**Table of densities of states near the Fermi level for crystals that contain platinum**

This entry holds the densities of states near the Fermi level of 12 crystals that contain platinum, as calculated with PBE in VASP. All structures had first been relaxed using PBEsol. The mean atomic mass is not a calculated result. It follows directly from the formula.

| crystal | mean atomic mass (u) | DOS within 0.2 eV of the Fermi level (states/eV per atom) |
|---|---|---|
| CoPtSi2 (Pmn2_1) | 78 | 0.203 |
| PdPtGe2 (Pmn2_1) | 112 | 0.255 |
| PtSnO2 (R-3m) | 86 | 0.391 |
| PtTe (NiAs type) | 161 | 0.563 |
| YInPt2Sb (P4/nmm) | 143 | 0.610 |
| MnPt3 (Cu3Au type) | 160 | 0.783 |
| Fe2Ni3Pt3 (Pmmm) | 109 | 0.871 |
| CoCuPt (P3m1) | 106 | 0.929 |
| CuPt2 (I4/mcm) | 151 | 1.063 |
| Ba2CdPtC6 (Fm-3m) | 65 | 1.091 |
| PtIr (Pmmn) | 194 | 1.113 |
| Ni3Pt (Pmmm) | 93 | 1.533 |

There is no clear link between density of states near the Fermi level and mean atomic mass in this set. The density of states near the Fermi level is highest for Ni3Pt, with 1.533 states/eV per atom, and lowest for CoPtSi2, with 0.203 states/eV per atom.